## Computed elastic constant C33 and volume per atom of crystals that contain chlorine

The following table collects the calculated elastic constant C33 and volume per atom of 14 crystals that contain chlorine. The calculations were carried out in UPET 0.3.1 at the PET-OMAD-S level.

| crystal | C33 (GPa) | volume per atom (Å³) |
|---|---|---|
| K4PCl (R-3m) | 9.56 | 37.4 |
| CsGeCl3 (R3m) | 19.69 | 29.8 |
| Rb2PtCl4 (P4/mmm) | 21.92 | 31.6 |
| Cs5Br4Cl (I4/m) | 29.61 | 45.3 |
| Cs2ScTlCl6 (P4/mmm) | 32.92 | 32.2 |
| Ag2ICl (P3m1) | 36.71 | 29.5 |
| RbLaCl4 (R-3m) | 37.47 | 31.0 |
| NaAgCl2 (P3m1) | 44.79 | 21.1 |
| Cs2AlCuCl6 (P-3m1) | 46.44 | 26.1 |
| BeCl2 (P3_121) | 65.44 | 20.6 |
| Ca6P3Br2Cl (P31m) | 72.14 | 28.7 |
| Na2HCl (P4/mbm) | 88.11 | 18.1 |
| Mg2CdPCl3 (P4/mmm) | 122.34 | 20.9 |
| YH2Cl (P6/mmm) | 243.14 | 16.3 |

A higher elastic constant C33 goes, as a rule, with a smaller volume per atom. Of Cs2ScTlCl6 and CsGeCl3, it is Cs2ScTlCl6 that has the higher elastic constant C33 (32.92 GPa, against 19.69 GPa for CsGeCl3). Its volume per atom, however, is larger: 32.2 Å³ against 29.8 Å³.

A further exception is Ca6P3Br2Cl, whose elastic constant C33 of 72.14 GPa is higher than the 44.79 GPa of NaAgCl2, while its volume per atom of 28.7 Å³ is larger than that of NaAgCl2 (21.1 Å³). The elastic constant C33 ranges from 9.56 GPa for K4PCl to 243.14 GPa for YH2Cl.